Exercise: outward shift of the neighbours and defect formation energy of point defects in crystals that contain nitrogen

The outward shift of the neighbours and defect formation energy of 8 point defects in crystals that contain nitrogen are given below. These values come from calculations with PBE in the unnamed plane-wave code.

```
crystal     crystal structure                                                                                defect  mean outward shift of neighbours (Å)  defect formation energy (eV)
Ge2SiN4                    Cc                                            Ge vacancy (site 1 of 2), cell of 27 atoms                                 −0.01                         7.816
Nb2CN                    Imm2                                                          Nb vacancy, cell of 31 atoms                                  0.15                         4.140
Ta2VN3                     P3                                             V vacancy (6-fold site), cell of 35 atoms                                  0.08                         3.266
Zr2Hf2N3                  R3m  Hf vacancy (3-fold site), −0.8% biaxial strain in the (0001) plane, cell of 27 atoms                                  0.05                         2.647
Ge5SnN8                    Pm                                             N vacancy (site 4 of 8), cell of 27 atoms                                 −0.07                         2.117
WN                   wurtzite                                                           W vacancy, cell of 35 atoms                                  0.07                         1.641
SiGe2Sn3N8                 Pm                                     Sn-on-Ge antisite (site 2 of 2), cell of 28 atoms                                  0.14                         1.185
ZrHf3N4                  Imm2                                                   Hf-on-Zr antisite, cell of 40 atoms                                 −0.02                         0.112
```

For the Nb vacancy in Nb2CN the outward shift of the neighbours is 0.15 Å, the largest value in the table. For the N vacancy in Ge5SnN8 it is −0.07 Å, the smallest value. Does the defect formation energy follow the outward shift of the neighbours? For these crystals, no clear pattern emerges.

We consider neutral defects only. Each energy assumes that atoms are exchanged with the pure elements.